Crystals of two elements: density, maximum atomic spin moment and volume per atom

Listed below are 9 crystals of two elements, each with its density, maximum atomic spin moment and volume per atom, all calculated with r2SCAN+rVV10 as implemented in the unnamed code.

\begin{tabular}{lrrr}
\hline
crystal & density (g/cm³) & max. spin moment of an atom (μB) & volume per atom (Å³) \\
\hline
FeBr3 (R-3) & 4.53 & 3.9 & 27.08 \\
MnPt (CsCl type) & 13.91 & 4.1 & 14.92 \\
HfCo3 (R-3m) & 11.63 & 1.5 & 12.68 \\
CoCl2 (C2/m) & 3.51 & 2.6 & 20.48 \\
HfFe3 (R-3m) & 10.36 & 2.5 & 13.87 \\
VTe2 (CdI2 type) & 6.55 & 1.6 & 25.87 \\
CuRh (WC type) & 10.83 & 0.5 & 12.76 \\
MnRu (CsCl type) & 9.75 & 3.4 & 13.28 \\
VTe2 (P6\_3/mmc) & 6.47 & 1.3 & 26.18 \\
\hline
\end{tabular}

The volume per atom and the density move in opposite directions in most cases, though not in every pair of crystals. One departure concerns MnPt and CuRh. With a volume per atom of 14.92 Å³, MnPt exceeds CuRh (12.76 Å³), while its density, at 13.91 g/cm³, is higher than that of CuRh, at 10.83 g/cm³. Density is the mean atomic mass divided by the volume per atom. For MnPt, the mean atomic mass is 125 u, against 83 u for CuRh, and this heavier average more than offsets its larger volume per atom. That is why MnPt is the denser crystal. The volume per atom is largest for FeBr3, at 27.08 Å³, and smallest for HfCo3, at 12.68 Å³.